## Density and volume per atom of crystals that contain barium

We calculate the density and volume per atom of 7 crystals that contain barium with PBE+D3, running VASP, and collect the results in this table. The mean atomic mass does not come from the calculations. It follows directly from the formula.

| crystal | structure | density (g/cm³) | volume per atom (Å³) | mean atomic mass (u) |
|---|---|---|---|---|
| BaLa2Cu2O6 | I4/mmm | 6.82 | 14.126 | 58 |
| BaSnO3 | cubic perovskite | 7.03 | 14.373 | 61 |
| Ba2SnPbO6 | P4/mmm | 7.48 | 15.460 | 70 |
| BaSnO2 | P4mm | 6.38 | 18.747 | 72 |
| Cs2BaPbCl6 | P4/mmm | 3.45 | 39.670 | 82 |
| BaS | rock salt | 4.34 | 32.419 | 85 |
| BaBiS2F | P4/nmm | 5.72 | 24.946 | 86 |

BaLa2Cu2O6 shows the smallest volume per atom (14.126 Å³), while Cs2BaPbCl6 shows the largest (39.670 Å³). Crystals with a higher mean atomic mass mostly have a larger volume per atom as well. Compare BaBiS2F with Cs2BaPbCl6: BaBiS2F has a higher mean atomic mass (86 u against 82 u), and still its volume per atom is smaller (24.946 Å³ against 39.670 Å³). The 4 crystals that contain oxygen have a mean volume per atom of 15.677 Å³. The others average 32.345 Å³.